For 6 crystals of space group Pm-3, the lattice parameter a and density given below were obtained from LDA calculations performed in VASP 6.6.1. Unlike the other quantities, the mean atomic mass is obtained from the formula rather than from the calculations. Calculated volumes at the LDA level are usually slightly smaller than measured, and the densities are accordingly slightly too high.

| crystal | a (Å) | density (g/cm³) | mean atomic mass (u) |
|---|---|---|---|
| Ta6AlAg | 5.1318 | 15.0 | 153 |
| Nb6AlAu | 5.1485 | 9.5 | 98 |
| Nb6AuIr | 5.1329 | 11.6 | 118 |
| V6SnPb | 4.8923 | 9.0 | 79 |
| Ta6SnSb | 5.2209 | 15.5 | 166 |
| Mo6SiGe | 4.8632 | 9.8 | 85 |

The lattice parameter a of Ta6SnSb, 5.2209 Å, is the largest lattice parameter a in the set. At the other end lies Mo6SiGe, with 4.8632 Å. A larger lattice parameter a generally goes with a higher mean atomic mass in this set. Nb6AlAu and Ta6AlAg depart from this tendency. Nb6AlAu has the larger lattice parameter a (5.1485 Å against 5.1318 Å), yet its mean atomic mass (98 u) is lower than that of Ta6AlAg (153 u).